Mean nearest-neighbour distance, longitudinal speed of sound and Poisson's ratio of crystals of space group Cmmm that contain platinum, a worked exercise

Here 15 crystals of space group Cmmm that contain platinum are set out with their mean nearest-neighbour distance, longitudinal speed of sound and Poisson's ratio. None of these figures is measured: each was computed with PET-OMat-S in UPET.

```
crystal      mean nearest-neighbour distance (Å)  longitudinal speed of sound (km/s)  Poisson's ratio
NiCu9Pt2                                   2.550                                4.56            0.344
Co2NiPt                                    2.557                                4.98            0.263
Al4NiPt2Ru                                 2.573                                5.18            0.341
Al3PtRu2                                   2.585                                5.91            0.270
Fe2NiPt                                    2.598                                5.09            0.274
NiCu2Pt                                    2.600                                4.57            0.348
Al6Ni2CuPt3                                2.602                                4.87            0.373
YNi2Pt3                                    2.621                                4.36            0.325
Co2PdPt                                    2.655                                4.56            0.259
AlIn3Pt2                                   2.677                                3.58            0.367
Ti2Al6CuPt3                                2.710                                5.03            0.339
LaCuPt4                                    2.718                                3.97            0.330
Rb2Pt3Se2S2                                2.721                                2.06            0.380
LaPd2Pt3                                   2.776                                4.06            0.332
LaPdPt4                                    2.779                                4.09            0.320
```

The longitudinal speed of sound and the mean nearest-neighbour distance broadly move in opposite directions: the crystals with a higher longitudinal speed of sound are, for the most part, those with a smaller mean nearest-neighbour distance. This does not hold for every pair. Although the longitudinal speed of sound of Ti2Al6CuPt3 (5.03 km/s) is higher than that of NiCu9Pt2 (4.56 km/s), the mean nearest-neighbour distance of Ti2Al6CuPt3 is larger: 2.710 Å against 2.550 Å. The largest mean nearest-neighbour distance in the table belongs to LaPdPt4, at 2.779 Å, and the smallest to NiCu9Pt2, at 2.550 Å.